### Crystals of space group I4/mmm that contain tungsten compared by lattice parameter a, shear modulus and density

Tabulated are calculated lattice parameter a, shear modulus and density (PBE, VASP) for 6 crystals of space group I4/mmm that contain tungsten.

| crystal | a (Å) | shear modulus (GPa) | density (g/cm³) |
|---|---|---|---|
| TiW2 | 3.1759 | 58.4 | 14.3 |
| Nb2WMo2 | 3.2077 | 94.6 | 11.2 |
| NbW2 | 3.2151 | 114.3 | 15.3 |
| TaW2 | 3.2161 | 119.4 | 18.1 |
| WSi2 | 3.2292 | 189.3 | 9.7 |
| AlFe2W | 4.1942 | 115.6 | 10.6 |

A larger lattice parameter a tends to go with a higher shear modulus. An exception is AlFe2W: its lattice parameter a is larger than that of TaW2 (4.1942 Å against 3.2161 Å), yet its shear modulus is lower (115.6 GPa against 119.4 GPa).

WSi2 has the highest shear modulus (189.3 GPa), TiW2 the lowest (58.4 GPa). TiW2 and TaW2 match closely in lattice parameter a, at 3.1759 Å and 3.2161 Å, yet their shear moduli are 58.4 GPa and 119.4 GPa.